Here we look at 9 films with (10-10) faces. For each one, the table gives the density of states near the Fermi level, net spin moment per atom and work function, calculated with PBEsol using VASP 6.6.1. The crystal structures themselves come from an earlier relaxation with PBE, a separate method.

```
crystal             crystal structure                     film  DOS within 0.2 eV of the Fermi level (states/eV per atom)  net moment per atom (μB)  work function (eV)
Ti3TlAg2Ge3(10-10)                  –  12 Å, Tl at the surface                                                       0.91                       0.0               3.629
Ti3ZnAg2Ge3(10-10)                  –  12 Å, Zn at the surface                                                       0.70                       0.1               4.135
Ti4Ag(10-10)                        –  13 Å, Ag at the surface                                                       1.07                       0.2               4.415
Ta4V2C3(10-10)                      –    8 Å, V at the surface                                                       0.72                       0.3               3.433
FeSi(10-10)                 NiAs type                    7.2 Å                                                       0.94                       0.4               4.670
NbMnAs2(10-10)                  P-3m1                   12.4 Å                                                       0.73                       0.8               4.863
CoRh(10-10)                      R-3m                    6.1 Å                                                       1.62                       1.3               4.719
FeNi(10-10)                      R-3m                    5.8 Å                                                       1.18                       1.8               4.648
Fe2Ni(10-10)                    P-3m1                    7.0 Å                                                       0.94                       1.9               4.805
```

As a general tendency, the net spin moment per atom is larger where the work function is larger. The trend is not followed by Ti3ZnAg2Ge3(10-10) and Ta4V2C3(10-10). The work function of Ti3ZnAg2Ge3(10-10) is larger (4.135 eV, against 3.433 eV for Ta4V2C3(10-10)), while the net spin moment per atom of Ti3ZnAg2Ge3(10-10), at 0.1 μB, is smaller than the 0.3 μB of Ta4V2C3(10-10). NbMnAs2(10-10) and FeNi(10-10) are another exception: NbMnAs2(10-10) has the larger work function (4.863 eV against 4.648 eV), yet its net spin moment per atom is smaller than that of FeNi(10-10) (0.8 μB against 1.8 μB). Of all the crystals in the table, Fe2Ni(10-10) has the largest net spin moment per atom, 1.9 μB, and Ti3TlAg2Ge3(10-10) has the smallest, 0.0 μB. The crystals that contain titanium, 3 in all, have a mean net spin moment per atom of 0.1 μB, while the other crystals have a mean of 1.1 μB. The work function is almost equal for FeSi(10-10) (4.670 eV) and FeNi(10-10) (4.648 eV). Their net spin moment per atom, however, differs clearly, with 0.4 μB for FeSi(10-10) and 1.8 μB for FeNi(10-10).